## Values of formation energy, Young's modulus and transverse speed of sound for crystals of space group Pmn2_1

The table below holds the formation energy, Young's modulus and transverse speed of sound of 18 crystals of space group Pmn2_1. All values were calculated with r2SCAN in the unnamed code.

```
crystal     formation energy (eV/atom)  Young's modulus (GPa)  transverse speed of sound (km/s)
Ge7C                              0.34                    142                               3.3
FeSbI                             0.17                    133                               2.7
FeAsI                             0.12                    151                               2.9
FePI                              0.10                    156                               3.2
Ge7Sn                             0.06                    110                               2.9
WMoC                             -0.11                    434                               3.6
FeTeSe                           -0.16                    205                               3.4
In2AsP                           -0.38                     80                               2.5
VWC                              -0.39                    416                               3.7
RuTeSe                           -0.44                    198                               3.1
ZnAg2SnS4                        -0.51                     48                               1.9
HfTiNi2Sn2                       -0.63                    203                               3.0
Al2AsP                           -0.69                    121                               4.0
TiWN                             -0.91                    381                               3.6
GaAlN2                           -1.14                    307                               5.1
LiAgCl2                          -1.33                     13                               1.2
ZrTiN                            -1.37                    260                               4.1
YSc3O6                           -3.68                    150                               3.4
```

Crystals with a higher transverse speed of sound tend to have a higher Young's modulus as well. A counterexample is Al2AsP, whose transverse speed of sound of 4.0 km/s is higher than the 3.0 km/s of HfTiNi2Sn2, while its Young's modulus, 121 GPa, is lower than the 203 GPa found for HfTiNi2Sn2.